The longitudinal speed of sound and shear modulus were calculated for 17 crystals that contain sulfur. The method is LDA. The program is SIESTA.

```
crystal  structure  longitudinal speed of sound (km/s)  shear modulus (GPa)
RuS2          Pa-3                                7.82                137.5
WS2           Pa-3                                5.55                 60.8
Ga2CS         P3m1                                6.05                 59.9
AlGaS3         R32                                6.67                 46.1
AlGaS3         R-3                                6.55                 41.8
HfS2          Pa-3                                5.13                 40.9
SnS      rock salt                                4.64                 36.6
SnS2         Fd-3m                                4.30                 28.8
BaLi2S2      P-3m1                                4.99                 28.6
Zn2TeS        P3m1                                4.36                 25.4
AgGaS2       I-42d                                4.65                 20.5
Mg2SeS        P3m1                                5.22                 15.7
MgHgS2      P6_3mc                                4.04                 15.4
CdHgSeS       Ima2                                3.47                 13.8
HgSnS2        R-3m                                3.58                 13.7
Hg2SeS       P-4m2                                3.15                 11.4
Hg2TeS        P3m1                                2.99                 10.7
```

The shear modulus ranges from 10.7 GPa for Hg2TeS to 137.5 GPa for RuS2. The longitudinal speed of sound and the shear modulus tend to rise together. A higher longitudinal speed of sound mostly goes with a higher shear modulus. The tendency does not hold for Mg2SeS and SnS. The longitudinal speed of sound of Mg2SeS is higher (5.22 km/s, against 4.64 km/s for SnS). Its shear modulus is lower (15.7 GPa, against 36.6 GPa). Mean shear modulus of the 5 crystals that contain mercury: 13.0 GPa. Mean shear modulus of the others: 45.2 GPa.